Listed below are 8 crystals that contain cadmium together with their minimum direct gaps, as calculated in GPAW at the PBEsol level. Note for reference: the atomic positions and cells were relaxed with PBE before these calculations were run. Unlike the other columns, the mean atomic mass is fixed by the formula and was not computed.

| crystal | mean atomic mass (u) | minimum direct gap (eV) |
|---|---|---|
| HfCdSb2 (P3m1) | 134 | 0.241 |
| MgCd2Te2Se (P3m1) | 97 | 0.393 |
| Zn3Cd5Te8 (Cm) | 111 | 0.558 |
| Cd2SiSnN4 (Pc) | 53 | 0.560 |
| BeCdO2 (P3m1) | 38 | 0.717 |
| CdZnS2 (R3m) | 60 | 1.115 |
| Ga2CdO4 (spinel) | 45 | 1.556 |
| Mg2ZnCdS4 (I-42m) | 44 | 2.135 |

The minimum direct gap and the mean atomic mass tend to move in opposite directions: a larger minimum direct gap mostly goes with a lower mean atomic mass. One case running against this is Ga2CdO4, whose minimum direct gap (1.556 eV) exceeds that of BeCdO2 (0.717 eV) while its mean atomic mass (45 u) is higher than that of BeCdO2 (38 u). The minimum direct gap hardly separates Zn3Cd5Te8 (0.558 eV) from Cd2SiSnN4 (0.560 eV). The mean atomic mass, by contrast, does: 111 u against 53 u. Of the crystals in the table, 3 contain zinc. Their minimum direct gap averages 1.269 eV, against 0.693 eV for the others.